# Table of shear modulus, formation energy and Debye temperature for crystals of space group Cm that contain sulfur

PET-MAD-S 1.6 calculations in UPET gave the shear modulus, formation energy and Debye temperature listed here for 9 crystals of space group Cm that contain sulfur. Mean atomic masses come from the formulas, not from the calculations.

<table>
<tr><th>crystal</th><th>shear modulus (GPa)</th><th>formation energy (eV/atom)</th><th>mean atomic mass (u)</th><th>elastic Debye temperature (K)</th></tr>
<tr><td>Sn4Se3S5</td><td>26</td><td>-0.477</td><td>72.67</td><td>262</td></tr>
<tr><td>TiCu4GeSe3S3</td><td>23</td><td>-0.589</td><td>58.98</td><td>268</td></tr>
<tr><td>Cd6TeSeS4</td><td>30</td><td>-0.653</td><td>84.11</td><td>257</td></tr>
<tr><td>Ga4Te2Se3S</td><td>19</td><td>-0.654</td><td>80.31</td><td>219</td></tr>
<tr><td>Zn3Te2S</td><td>26</td><td>-0.685</td><td>80.57</td><td>252</td></tr>
<tr><td>Cd4TeS3</td><td>14</td><td>-0.734</td><td>84.18</td><td>188</td></tr>
<tr><td>Cd10TeSe8S</td><td>15</td><td>-0.745</td><td>95.78</td><td>181</td></tr>
<tr><td>Zn2AlAgSe3S</td><td>23</td><td>-0.834</td><td>66.82</td><td>258</td></tr>
<tr><td>Mg3Zn6Cd3Se8S4</td><td>22</td><td>-1.014</td><td>65.10</td><td>254</td></tr>
</table>

In most cases, a crystal with a higher shear modulus also has a higher Debye temperature. Cd6TeSeS4 and TiCu4GeSe3S3 are an exception. With 30 GPa against 23 GPa, Cd6TeSeS4 has the higher shear modulus, yet its Debye temperature of 257 K is lower than the 268 K of TiCu4GeSe3S3. At 30 GPa, the shear modulus of Cd6TeSeS4 is the highest in the table. At 14 GPa, that of Cd4TeS3 is the lowest.